**Maximum zone-centre phonon frequency without LO shift and volume per atom of crystals of space group P4/mmm**

Calculated maximum zone-centre phonon frequency without LO shift and volume per atom for 12 crystals of space group P4/mmm. Method: PBEsol. Code: the unnamed code. The mean atomic mass column comes from the formula, not from the calculations.

```
crystal,"max. phonon at Γ, no LO shift (cm⁻¹)",mean atomic mass (u),volume per atom (Å³)
LuAl2InO6,833.8,44.0,9.81
TiAlC2,598.9,24.7,9.82
TiSnPb2O6,741.1,67.7,12.79
Ga2PN,389.5,46.1,13.25
LuMg2TaO6,846.4,50.1,13.36
Al2CoAg,352.5,55.2,13.63
Zn2CuAg,193.1,75.5,13.72
Ti6AlGaC2,715.5,40.8,14.08
Ti2ZnPd,255.7,66.9,15.12
NbAl6W,371.4,54.8,15.25
Al7Si,336.7,27.1,15.88
HfTiGe2,262.2,92.9,18.23
```

Most crystals here follow one pattern. The higher the maximum zone-centre phonon frequency without LO shift, the smaller the volume per atom. A few break it. LuMg2TaO6 and TiAlC2 go against this. Maximum zone-centre phonon frequency without LO shift: 846.4 cm⁻¹ for LuMg2TaO6, 598.9 cm⁻¹ for TiAlC2. Volume per atom: 13.36 Å³ for LuMg2TaO6, 9.82 Å³ for TiAlC2. So LuMg2TaO6 has the higher maximum zone-centre phonon frequency without LO shift but the larger volume per atom.